This page collects maximum gap near the Fermi level and maximum atomic spin moment for 15 point defects in crystals that contain oxygen. All values come from PBE calculations in SIESTA 5.4.2. A relaxation with LDA provides the crystal structures for these calculations.

| crystal | crystal structure | defect | max. gap near the Fermi level (eV) | max. spin moment of an atom (μB) |
|---|---|---|---|---|
| Al2CoO4 | spinel | Co vacancy, cell of 27 atoms | 0.7 | 2.86 |
| Li2TaNbO6 | R3 | Nb vacancy, cell of 39 atoms | 2.1 | 0.92 |
| LaYTa2O8 | P2 | W-doped, cell of 24 atoms | 3.0 | 0.63 |
| HfO2 | P4_2/nmc | Hf vacancy, +2.25% biaxial strain in the (001) plane, cell of 23 atoms | 3.7 | 0.59 |
| NbBO4 | I4_1/amd | W-doped, cell of 36 atoms | 2.4 | 0.55 |
| SiGeN2O | Cc | N interstitial, cell of 31 atoms | 1.6 | 0.52 |
| La2Si3O9 | P6_3/m | La vacancy, cell of 27 atoms | 4.4 | 0.44 |
| MgAl2O4 | spinel | Al vacancy, cell of 27 atoms | 4.6 | 0.43 |
| CaMg3O8 | R-3 | Mg vacancy, cell of 23 atoms | 3.3 | 0.36 |
| Mg3Zn5O8 | Amm2 | Zn vacancy (site 1 of 3), cell of 31 atoms | 1.8 | 0.36 |
| Al2O3 | R-3 | Sn-doped, cell of 40 atoms | 4.0 | 0.31 |
| Ba2CaWO6 | I4/m | Ba vacancy, cell of 29 atoms | 2.9 | 0.29 |
| MgZnSn2O6 | R3 | Zn-on-Sn antisite (site 2 of 2), cell of 40 atoms | 2.0 | 0.22 |
| Na2SO4 | Fddd | 16.7% V | 4.1 | 0.21 |
| Hf2SiSnO8 | I-4m2 | Bi-doped, cell of 48 atoms | 2.1 | 0.18 |

The table places the Al vacancy in MgAl2O4 at one end of the maximum gap near the Fermi level range, with 4.6 eV, and the Co vacancy in Al2CoO4 at the other, with 0.7 eV. Sorting by maximum gap near the Fermi level does not bring the maximum atomic spin moment values into any clear order.